# Table of longitudinal speed of sound and volume per atom for crystals that contain carbon

The table lists longitudinal speed of sound and volume per atom for 14 crystals that contain carbon, calculated at the PBEsol level with GPAW.

\begin{tabular}{lrr}
\hline
crystal & longitudinal speed of sound (km/s) & volume per atom (Å³) \\
\hline
HfC (NiAs type) & 5.849 & 13.005 \\
GeC3O8 (C2) & 7.267 & 8.846 \\
SiC (P6\_3mc) & 12.105 & 10.405 \\
ScAl3C3 (P6\_3/mmc) & 10.437 & 11.530 \\
YB2C2 (P4/mbm) & 9.029 & 9.920 \\
KC (Immm) & 4.349 & 25.179 \\
Hf3TaC4 (Pm-3m) & 6.494 & 11.919 \\
NbSiC2 (P3m1) & 8.001 & 12.092 \\
KC (I4\_1/acd) & 4.461 & 25.242 \\
Sn2PbC3 (P3m1) & 5.292 & 16.597 \\
HfC (rock salt) & 6.317 & 12.312 \\
Ti3GaC2 (P6\_3/mmc) & 8.143 & 12.254 \\
HfSiC2 (P-4m2) & 5.541 & 13.022 \\
Rb4PdPtC4 (C2/m) & 3.641 & 25.663 \\
\hline
\end{tabular}

Among these crystals, the highest longitudinal speed of sound belongs to SiC and the lowest longitudinal speed of sound to Rb4PdPtC4. As a rule, though not strictly, the volume per atom falls as the longitudinal speed of sound rises in this table. The tendency does not hold for ScAl3C3 and GeC3O8. With a higher longitudinal speed of sound (10.437 km/s against 7.267 km/s), ScAl3C3 still has a larger volume per atom (11.530 Å³ against 8.846 Å³).